Comparing mean nearest-neighbour distance, band gap and lattice parameter c across crystals of space group Cm that contain selenium

Below are 10 crystals of space group Cm that contain selenium. Their mean nearest-neighbour distance, band gap and lattice parameter c come from calculations with AM05 in VASP. The mean atomic mass is fixed by the formula. The calculations do not change it. Calculated band gaps with AM05 usually come out smaller than measured ones.

| crystal | mean nearest-neighbour distance (Å) | mean atomic mass (u) | band gap (eV) | c (Å) |
|---|---|---|---|---|
| HfSn3Se2S6 | 2.57 | 73.7 | 0.424 | 7.348 |
| SnPb2SeS2 | 2.88 | 112.7 | 0.203 | 10.270 |
| Sn2Sb2Se5 | 2.76 | 97.3 | 0.000 | 9.242 |
| TiSn3Se2S6 | 2.50 | 62.9 | 0.239 | 7.216 |
| Na3Tl2Ag3Se4 | 2.72 | 93.1 | 1.098 | 9.190 |
| K2Na3Ag3Se4 | 2.74 | 65.6 | 0.980 | 9.722 |
| Cd4Se3S | 2.59 | 89.8 | 0.690 | 7.413 |
| AlGaSe3 | 2.44 | 66.7 | 0.683 | 7.372 |
| Sc2Sn2Se5 | 2.70 | 80.2 | 0.473 | 8.853 |
| Sn2Bi2Se5 | 2.82 | 116.7 | 0.000 | 9.400 |

In most cases, a larger lattice parameter c goes with a larger mean nearest-neighbour distance. There may be exceptions. Compare K2Na3Ag3Se4 with Sn2Sb2Se5. The lattice parameter c is larger for K2Na3Ag3Se4 (9.722 Å) than for Sn2Sb2Se5 (9.242 Å). But the mean nearest-neighbour distance of K2Na3Ag3Se4 (2.74 Å) is smaller than that of Sn2Sb2Se5 (2.76 Å).